The band gaps shown for these 13 crystals of space group Cmc2_1 are calculated values, obtained with revTPSS in VASP. Before these calculations, the crystal structures were relaxed with PBEsol. The mean atomic mass is not a calculated result. It follows directly from the chemical formula.

| crystal | mean atomic mass (u) | band gap (eV) |
|---|---|---|
| Si2N2O | 20.0 | 5.20 |
| NaSi2N3 | 20.2 | 4.32 |
| Na2GeO3 | 27.8 | 3.34 |
| Ti2N2O | 27.9 | 2.23 |
| Ge2N2O | 37.9 | 2.79 |
| TaAlO4 | 45.3 | 3.32 |
| ScTaO4 | 48.3 | 3.53 |
| TaVO4 | 49.3 | 0.90 |
| Ga2InN3 | 49.4 | 0.90 |
| Ag2GeO3 | 56.1 | 0.00 |
| Ga2InP3 | 57.9 | 1.38 |
| LaTaO4 | 64.0 | 3.44 |
| Ga2InAs3 | 79.8 | 0.39 |

No other crystal in the table reaches the band gap of Si2N2O, 5.20 eV, and none falls below that of Ag2GeO3, 0.00 eV. As a rule, though not without exceptions, the mean atomic mass is lower where the band gap is larger. The rule does not hold for every pair. LaTaO4 has a larger band gap than Ti2N2O (3.44 eV against 2.23 eV), yet a higher mean atomic mass (64.0 u against 27.9 u). ScTaO4 and Na2GeO3 break the pattern as well. At 3.53 eV, ScTaO4 has the larger band gap of the two, compared with 3.34 eV for Na2GeO3, and its mean atomic mass is nevertheless higher, at 48.3 u against 27.8 u. Those that contain indium, 3 in all, reach a mean band gap of 0.89 eV, while the remaining crystals average 2.91 eV. No simple trend in band gap appears down the group: Ga2InN3 0.90 eV, Ga2InP3 1.38 eV, Ga2InAs3 0.39 eV.